# Density of states near the Fermi level, Fermi velocity and density in a set of crystals that contain tungsten

Using CP2K with rev-vdW-DF2, we calculated the density of states near the Fermi level, Fermi velocity and density for 10 crystals that contain tungsten. The table shows what came out.

```
crystal           DOS within 0.2 eV of the Fermi level (states/eV per atom)  mean Fermi velocity (×10⁵ m/s)  density (g/cm³)
WGe2 (I4/mmm)                                                          0.32                             4.6           11.642
TaWN2 (Pmm2)                                                           0.40                             5.1           15.592
TaW2 (I4/mmm)                                                          0.40                             7.8           18.441
TaW2Mo (F-43m)                                                         0.43                             7.5           16.494
NbW2 (CdI2 type)                                                       0.45                             7.9           15.462
WP (I4_1md)                                                            0.54                             4.7           12.221
TaNbW2 (Cmm2)                                                          0.67                             5.8           15.810
TaNbW2 (F-43m)                                                         0.70                             6.9           15.927
AgW (Pmma)                                                             0.72                             4.3           14.713
TiW (P2_1/m)                                                           1.21                             3.3           12.001
```

TaW2 has the highest density here, 18.441 g/cm³, while WGe2 has the lowest density, 11.642 g/cm³. Crystals with a higher density mostly have a higher Fermi velocity as well. TaNbW2 (F-43m) and NbW2 go against this. Although TaNbW2 (F-43m) has the higher density of the two, 15.927 g/cm³ against 15.462 g/cm³, its Fermi velocity is lower, 6.9 ×10⁵ m/s against 7.9 ×10⁵ m/s. With densities of 15.592 g/cm³ and 15.462 g/cm³, TaWN2 and NbW2 are nearly alike in this respect, yet the Fermi velocity of TaWN2 is 5.1 ×10⁵ m/s and that of NbW2 is 7.9 ×10⁵ m/s. The 5 crystals that contain tantalum have a mean density of 16.453 g/cm³, the others one of 13.208 g/cm³.